The table collects r2SCAN results from the unnamed code for the maximum gap near the Fermi level, maximum atomic spin moment and change in volume per atom of 8 point defects in crystals that contain sodium.

```
crystal   crystal structure                      defect  max. gap near the Fermi level (eV)  max. spin moment of an atom (μB)  change in volume (%)
NaCrSe2                R-3m  Te-doped, cell of 28 atoms                                1.00                              2.98                 1.936
NaCrS2                 R-3m  Br-doped, cell of 28 atoms                                1.36                              3.00                 2.316
NaReO4               I4_1/a                     12.5% N                                2.07                              0.52                 0.958
Na4SeSO8               F222   F-doped, cell of 28 atoms                                3.15                              0.22                 2.040
Na2SO4                 Fddd   N-doped, cell of 28 atoms                                3.52                              0.46                 1.185
KNa2AsO4              I-42m  Si-doped, cell of 32 atoms                                4.02                              0.20                -0.489
Na2MoO4              spinel  Nb-doped, cell of 56 atoms                                4.62                              0.20                 0.630
NaLi4F5              I4/mmm  Cd-doped, cell of 50 atoms                                5.52                              0.14                 6.080
```

Cd-doped NaLi4F5 has the largest maximum gap near the Fermi level in the table (5.52 eV), and Te-doped NaCrSe2 has the smallest maximum gap near the Fermi level (1.00 eV). The maximum gap near the Fermi level and the maximum atomic spin moment run in opposite directions, with a larger maximum gap near the Fermi level generally going with a smaller maximum atomic spin moment. Compared with Te-doped NaCrSe2, Br-doped NaCrS2 has a larger maximum gap near the Fermi level (1.36 eV against 1.00 eV) but a larger maximum atomic spin moment (3.00 μB against 2.98 μB), contrary to the trend.